### Tantalum-doped crystals: calculated distance to the site's neighbours and change in volume per atom

For 11 tantalum-doped crystals, the table gives the distance to the site's neighbours and change in volume per atom as we calculate them with PET-MAD-S 1.6, using UPET.

```json
[
  {"crystal": "ZrHfC", "crystal structure": "Pmn2_1", "defect": "Ta-doped, cell of 24 atoms", "mean distance to neighbours (Å)": 2.197, "change in volume (%)": -1.4},
  {"crystal": "ScAl", "crystal structure": "CsCl type", "defect": "Ta-doped, cell of 32 atoms", "mean distance to neighbours (Å)": 2.838, "change in volume (%)": -1.4},
  {"crystal": "Zr4Al2CN", "crystal structure": "P-3m1", "defect": "Ta-doped, cell of 32 atoms", "mean distance to neighbours (Å)": 2.211, "change in volume (%)": -1.0},
  {"crystal": "ScHf5", "crystal structure": "P-62m", "defect": "Ta-doped, cell of 36 atoms", "mean distance to neighbours (Å)": 3.138, "change in volume (%)": -0.8},
  {"crystal": "HfNbO4", "crystal structure": "P-4m2", "defect": "Ta-doped, cell of 24 atoms", "mean distance to neighbours (Å)": 1.923, "change in volume (%)": -0.4},
  {"crystal": "Au", "crystal structure": "bcc", "defect": "Ta-doped, cell of 32 atoms", "mean distance to neighbours (Å)": 2.810, "change in volume (%)": -0.3},
  {"crystal": "NbC", "crystal structure": "rock salt", "defect": "Ta-doped, cell of 32 atoms", "mean distance to neighbours (Å)": 2.228, "change in volume (%)": -0.2},
  {"crystal": "Nb3CN2", "crystal structure": "P-6m2", "defect": "Ta-doped, cell of 24 atoms", "mean distance to neighbours (Å)": 2.215, "change in volume (%)": -0.1},
  {"crystal": "NbN", "crystal structure": "WC type", "defect": "Ta-doped, cell of 36 atoms", "mean distance to neighbours (Å)": 2.222, "change in volume (%)": -0.1},
  {"crystal": "Ti", "crystal structure": "fcc", "defect": "Ta-doped, cell of 27 atoms", "mean distance to neighbours (Å)": 2.916, "change in volume (%)": 0.1},
  {"crystal": "WMo2", "crystal structure": "CdI2 type", "defect": "Ta-doped, cell of 27 atoms", "mean distance to neighbours (Å)": 2.768, "change in volume (%)": 0.3}
]
```

For these crystals, the distance to the site's neighbours tells us little about the change in volume per atom: the two show no clear relation. We find nearly the same distance to the site's neighbours for Ta-doped Zr4Al2CN and Ta-doped NbC, 2.211 Å and 2.228 Å, while their values of change in volume per atom, -1.0 % and -0.2 %, differ clearly.